Table of density of states near the Fermi level and density for crystals of space group P3m1 that contain selenium

The density of states near the Fermi level and density were calculated for 11 crystals of space group P3m1 that contain selenium. The method is LDA. The program is SIESTA.

| crystal | DOS within 0.2 eV of the Fermi level (states/eV per atom) | density (g/cm³) |
|---|---|---|
| NbWSe2S2 | 0.5 | 7.4 |
| Li2Ga2TeSe3 | 0.6 | 4.8 |
| ReMoSeS3 | 0.6 | 7.2 |
| TaReSeS3 | 0.8 | 8.4 |
| ReSnSe2S2 | 0.5 | 7.2 |
| TaWSeS3 | 0.4 | 8.2 |
| GaGe2BiSe5 | 0.3 | 6.5 |
| VSnSeS3 | 0.5 | 4.9 |
| NbMoTe2Se2 | 0.6 | 7.3 |
| PtTeSe | 0.3 | 10.2 |
| HfTeSe | 0.2 | 8.3 |

Knowing the density of states near the Fermi level does not help to predict the density in this set. The density is highest for PtTeSe (10.2 g/cm³) and lowest for Li2Ga2TeSe3 (4.8 g/cm³).